Using SevenNet-l3i5 as implemented in SevenNet 0.13.0, the density and maximum zone-centre phonon frequency without LO shift were calculated for 10 crystals that contain germanium. The results are shown below. The mean atomic mass is taken from the formula, not computed in the calculations.

| crystal | density (g/cm³) | mean atomic mass (u) | max. phonon at Γ, no LO shift (cm⁻¹) |
|---|---|---|---|
| NiPt5Si2Ge2 (Cm) | 13.3 | 123.6 | 391.38 |
| Al4GeO8 (C2/m) | 3.9 | 23.7 | 858.65 |
| Ge2Sn5C3 (P3m1) | 6.3 | 77.5 | 557.56 |
| Ta3Co3SiGe2 (P-6) | 11.8 | 99.2 | 381.03 |
| Ge2SnS3 (I4/mmm) | 4.5 | 60.0 | 224.59 |
| BaSrGe2S6 (P-6m2) | 4.0 | 56.3 | 323.38 |
| SiGe2Sn3N8 (Pm) | 5.3 | 45.8 | 824.43 |
| Ru2SiGe (P2_1) | 8.9 | 75.7 | 407.65 |
| Sr2CrGeO6 (P-3m1) | 5.0 | 39.6 | 619.33 |
| SiGeP2O (P2_1) | 3.2 | 35.7 | 750.80 |

Of the crystals in the table, NiPt5Si2Ge2 has the highest density, 13.3 g/cm³, and SiGeP2O the lowest, 3.2 g/cm³. On the whole, a higher density goes with a higher mean atomic mass in this table. A case that runs against it is SiGe2Sn3N8, whose density of 5.3 g/cm³ exceeds the 4.5 g/cm³ of Ge2SnS3, while its mean atomic mass of 45.8 u is lower than the value for Ge2SnS3, 60.0 u. For Ge2SnS3, the heavier atoms would by themselves raise the density. Each atom, however, occupies more room than in SiGe2Sn3N8 (22.265 Å³ against 14.350 Å³), and this is why Ge2SnS3 ends up the less dense of the two. Averaged over the 5 crystals that contain silicon, the density is 8.5 g/cm³, against 4.7 g/cm³ for the remaining crystals.